The table lists 12 selenium vacancies with their maximum shift of a host atom and defect formation energy. All values come from PET-OMat-S calculations run in UPET.

| crystal | crystal structure | defect | max. shift of a host atom (Å) | defect formation energy (eV) |
|---|---|---|---|---|
| TiSeS | – | Se vacancy, sheet, cell of 35 atoms | 0.36 | 1.15 |
| NbW2Se3S3 | – | Se vacancy (next to 3 W), sheet, cell of 26 atoms | 0.10 | 3.08 |
| Mn6TeSe5 | R32 | Se vacancy (site 2 of 2), cell of 23 atoms | 0.10 | 2.57 |
| Zn2CdSeS2 | P3m1 | Se vacancy, cell of 23 atoms | 0.79 | 3.39 |
| Zn2SeS | P3m1 | Se vacancy (site 2 of 3), cell of 35 atoms | 0.52 | 3.35 |
| Sn3Se5S | – | Se vacancy (site 2 of 5), sheet, cell of 26 atoms | 0.29 | 1.33 |
| Be4TeSe3 | P-43m | Se vacancy, cell of 31 atoms | 0.16 | 4.86 |
| Mg2SnPbSe4 | Pmm2 | Se vacancy (site 1 of 4), cell of 31 atoms | 0.43 | 2.68 |
| HfSeS | – | Se vacancy (site 1 of 3), sheet, cell of 26 atoms | 0.33 | 2.89 |
| ZnCd2SeS2 | I-4m2 | Se vacancy, cell of 29 atoms | 0.39 | 2.50 |
| Pb7TeSe5S | R3m | Se vacancy (site 1 of 5), cell of 41 atoms | 0.20 | 2.04 |
| MgCd5Se3S3 | Pm | Se vacancy (next to 4 Cd), cell of 23 atoms | 0.64 | 2.64 |

Sorting by maximum shift of a host atom does not sort the defect formation energy. The two look unrelated in this set of crystals. Now split the table. 3 crystals contain cadmium. Their mean maximum shift of a host atom is 0.61 Å. The others average 0.28 Å. The defects here are neutral. Their energies are for atoms exchanged with the pure elements.